For 8 crystals that contain osmium, the net spin moment per atom, volume per atom and formation energy were calculated with PBE+U in VASP 6.6.1. The values are collected in the following table. The column with the mean atomic mass is derived from the formula and not from any calculation.

```
crystal              net moment per atom (μB)  volume per atom (Å³)  formation energy (eV/atom)  mean atomic mass (u)
Ca3MnOs2O9 (Cmcm)                       0.000                  12.6                       -2.27                    47
Mg2MnOsO6 (P2_1/c)                      0.000                  10.6                       -2.19                    39
GdOs2As2 (P4/nmm)                       0.000                  18.3                       -0.35                   138
V2OsReO8 (P2_1/m)                       0.254                  10.9                       -2.08                    51
MnAgOsO4 (P4_122)                       0.286                  13.1                       -1.25                    60
GdPd2Os2B4 (P4_2)                       0.790                  13.1                       -0.34                    88
Eu2Tl10Os3 (P4/mbm)                     0.930                  24.6                        0.39                   195
Eu6Zn15Os8 (Fm-3m)                      1.443                  18.7                        0.09                   118
```

Averaged over the 4 crystals that contain oxygen, the net spin moment per atom is 0.135 μB. For the remaining crystals the mean is 0.791 μB. The net spin moment per atom and the formation energy tend to rise together: where the net spin moment per atom is larger, the formation energy is mostly higher too. One counterexample is V2OsReO8, whose net spin moment per atom of 0.254 μB is larger than that of GdOs2As2 (0.000 μB). Its formation energy of -2.08 eV/atom is nevertheless lower than the -0.35 eV/atom found for GdOs2As2.